# Crystals that contain copper and their calculated mean nearest-neighbour distance and formation energy

The table below lists the mean nearest-neighbour distance and formation energy of 12 crystals that contain copper, all calculated with PET-MAD-S 1.6 in UPET 0.3.1.

```
crystal             mean nearest-neighbour distance (Å)  formation energy (eV/atom)
Cu2GeAsP (P4mm)                                  2.4626                      0.1680
Cu3AsS4 (P-43m)                                  2.2692                     -0.0512
CuSe (rock salt)                                 2.5536                     -0.0920
CuAu3Sn4 (P-3m1)                                 2.7339                     -0.0954
Al4CuAu (Cmme)                                   2.5798                     -0.1457
CuPtSn2 (P-3m1)                                  2.6735                     -0.3137
Ba2CuH6 (Cmce)                                   2.0409                     -0.4045
Cu2GeS3 (Cc)                                     2.2464                     -0.4357
Al8Cu2PtIr (P422)                                2.5448                     -0.4649
Zr2CuSb3 (P-4m2)                                 2.8948                     -0.5189
Cu3NF3 (Pm-3m)                                   2.0818                     -0.8450
ScCuSe2 (I4_1/amd)                               2.6620                     -1.1600
```

Across the table, the formation energy ranges from -1.1600 eV/atom for ScCuSe2 to 0.1680 eV/atom for Cu2GeAsP. Across this set, knowing the formation energy of a crystal says little about its mean nearest-neighbour distance.